**Crystals of three elements and their minimum direct gap and refractive index at 589 nm**

Below are the minimum direct gap and refractive index at 589 nm of 14 crystals of three elements. All values were calculated with mBJ using VASP. For the geometry, we relied on structures relaxed earlier with HSE06.

```json
[
  {"crystal": "B2AsP (P-4m2)", "minimum direct gap (eV)": 1.581, "refractive index at 589 nm": 3.0},
  {"crystal": "ZrGeO3 (cubic perovskite)", "minimum direct gap (eV)": 2.593, "refractive index at 589 nm": 2.8},
  {"crystal": "LaYO3 (cubic perovskite)", "minimum direct gap (eV)": 1.895, "refractive index at 589 nm": 2.7},
  {"crystal": "HfGeO3 (cubic perovskite)", "minimum direct gap (eV)": 2.643, "refractive index at 589 nm": 2.7},
  {"crystal": "GeSnO3 (cubic perovskite)", "minimum direct gap (eV)": 3.231, "refractive index at 589 nm": 2.5},
  {"crystal": "GeSiO3 (cubic perovskite)", "minimum direct gap (eV)": 3.317, "refractive index at 589 nm": 2.4},
  {"crystal": "LaAlO3 (cubic perovskite)", "minimum direct gap (eV)": 4.241, "refractive index at 589 nm": 2.1},
  {"crystal": "ZnSiN2 (Pna2_1)", "minimum direct gap (eV)": 4.779, "refractive index at 589 nm": 2.1},
  {"crystal": "SrSnO3 (I4/mcm)", "minimum direct gap (eV)": 3.511, "refractive index at 589 nm": 1.8},
  {"crystal": "Sc2Ge2O7 (C2/m)", "minimum direct gap (eV)": 5.880, "refractive index at 589 nm": 1.8},
  {"crystal": "MgSiO3 (R-3)", "minimum direct gap (eV)": 8.312, "refractive index at 589 nm": 1.6},
  {"crystal": "Mg5ZnO6 (P-6m2)", "minimum direct gap (eV)": 4.630, "refractive index at 589 nm": 1.6},
  {"crystal": "GeCO4 (I-4)", "minimum direct gap (eV)": 7.961, "refractive index at 589 nm": 1.6},
  {"crystal": "SiGeO4 (I-4)", "minimum direct gap (eV)": 7.788, "refractive index at 589 nm": 1.4}
]
```

As a rough rule here, the larger the minimum direct gap, the lower the refractive index at 589 nm. A case that breaks the pattern is ZnSiN2 next to SrSnO3. Its minimum direct gap is larger, 4.779 eV compared with 3.511 eV, and still its refractive index at 589 nm is higher, 2.1 compared with 1.8. At the top end of the refractive index at 589 nm column is B2AsP (3.0), and at the bottom end is SiGeO4 (1.4).